Calculations with PET-OMAD-S in UPET provide the density, maximum zone-centre phonon frequency without LO shift and Young's modulus of 8 crystals of space group Fddd, which are set out in the table below.

```
crystal    density (g/cm³)  max. phonon at Γ, no LO shift (cm⁻¹)  Young's modulus (GPa)
In2Ru               10.183                                   223                  124.6
Ga2Ru                9.614                                   280                  215.1
RuB2                 7.759                                   699                  447.3
LiAuTe               7.213                                   315                   15.8
Al2Ru                6.269                                   458                  241.6
Na2Pd3Se4            5.696                                   267                   22.5
TiSi2                4.177                                   426                  245.2
NaC8                 2.059                                  1400                  218.0
```

Of all the crystals listed, NaC8 shows the highest maximum zone-centre phonon frequency without LO shift (1400 cm⁻¹), while the lowest maximum zone-centre phonon frequency without LO shift belongs to In2Ru (223 cm⁻¹). As a rough tendency, rather than a strict rule, the Young's modulus is higher for those crystals whose maximum zone-centre phonon frequency without LO shift is higher. LiAuTe runs against this tendency: its maximum zone-centre phonon frequency without LO shift of 315 cm⁻¹ is higher than that of In2Ru (223 cm⁻¹), yet its Young's modulus, 15.8 GPa, is lower than the 124.6 GPa found for In2Ru.